# Computed formation energy, density, density of states near the Fermi level and lattice parameter a of selected crystals of space group Pmn2_1 that contain silicon

We calculated the formation energy, density, density of states near the Fermi level and lattice parameter a of 12 crystals of space group Pmn2_1 that contain silicon with PBEsol in Quantum ESPRESSO 7.5, and the table summarizes the results.

```
crystal   formation energy (eV/atom)  density (g/cm³)  DOS within 0.2 eV of the Fermi level (states/eV per atom)  a (Å)
ZrPtSi2                      −0.7993             9.21                                                      0.284  4.063
TiPtSi2                      −0.6513             8.78                                                      0.427  4.019
TiRuSi2                      −0.6663             6.25                                                      0.615  3.829
TiNiSi2                      −0.6299             5.33                                                      0.368  3.785
PtIrSi2                      −0.7879            12.76                                                      0.133  3.536
PdIrSi2                      −0.7089            10.31                                                      0.180  3.490
NiIrSi2                      −0.6770             9.72                                                      0.174  3.443
SiSnPbC                       0.2385             7.64                                                      0.368  3.177
WSiC2                         0.3367             8.55                                                      0.469  3.082
Mo2SiC                       −0.1626             7.64                                                      0.586  2.980
CoRuSiGe                     −0.4053             8.31                                                      0.605  2.979
Ru2SiGe                      −0.4229             9.07                                                      0.697  2.972
```

The lattice parameter a ranges from 2.972 Å for Ru2SiGe to 4.063 Å for ZrPtSi2. Crystals with a higher formation energy mostly have a smaller lattice parameter a, though this is a tendency and not a strict rule. Compare TiPtSi2 with PtIrSi2. Although TiPtSi2 has the higher formation energy (−0.6513 eV/atom versus −0.7879 eV/atom), its lattice parameter a of 4.019 Å is larger than the 3.536 Å of PtIrSi2. TiNiSi2 and NiIrSi2 do not follow the tendency either. Although the formation energy of TiNiSi2 is higher (−0.6299 eV/atom versus −0.6770 eV/atom), TiNiSi2 has a lattice parameter a that is larger than that of NiIrSi2, 3.785 Å versus 3.443 Å. Down the group, the lattice parameter a rises steadily: NiIrSi2 3.443 Å, PdIrSi2 3.490 Å, PtIrSi2 3.536 Å. If we separate out the 3 crystals that contain titanium, their mean lattice parameter a comes to 3.878 Å, against 3.302 Å for the rest.